We calculate the minimum optical phonon frequency and density of 7 crystals of space group P-3m1 with MACE-MPA-0+D3(BJ), using MACE, and collect the results in the table below.

<table>
<tr><th>crystal</th><th>min. optical phonon at Γ (cm⁻¹)</th><th>density (g/cm³)</th></tr>
<tr><td>BaSr2Zr3O9</td><td>−144.23</td><td>5.478</td></tr>
<tr><td>BaHfN2O8</td><td>−110.23</td><td>4.779</td></tr>
<tr><td>HfSb2H2O6</td><td>−86.18</td><td>5.288</td></tr>
<tr><td>Sn5Se2S8</td><td>15.03</td><td>4.843</td></tr>
<tr><td>Rb2LiFeF6</td><td>48.73</td><td>3.514</td></tr>
<tr><td>Al2CdSiO6</td><td>59.94</td><td>4.484</td></tr>
<tr><td>Mg3Sb2</td><td>70.24</td><td>4.105</td></tr>
</table>

Most crystals that have a higher density show a lower minimum optical phonon frequency. The tendency does not hold for HfSb2H2O6 and BaHfN2O8. With 5.288 g/cm³ against 4.779 g/cm³, HfSb2H2O6 has the higher density, yet its minimum optical phonon frequency (−86.18 cm⁻¹) is higher than that of BaHfN2O8 (−110.23 cm⁻¹). For the 4 crystals that contain oxygen, the mean minimum optical phonon frequency is −70.17 cm⁻¹. For all others it is 44.67 cm⁻¹.

If a row shows a negative frequency, read it as an imaginary one. It means the structure does not hold in this form.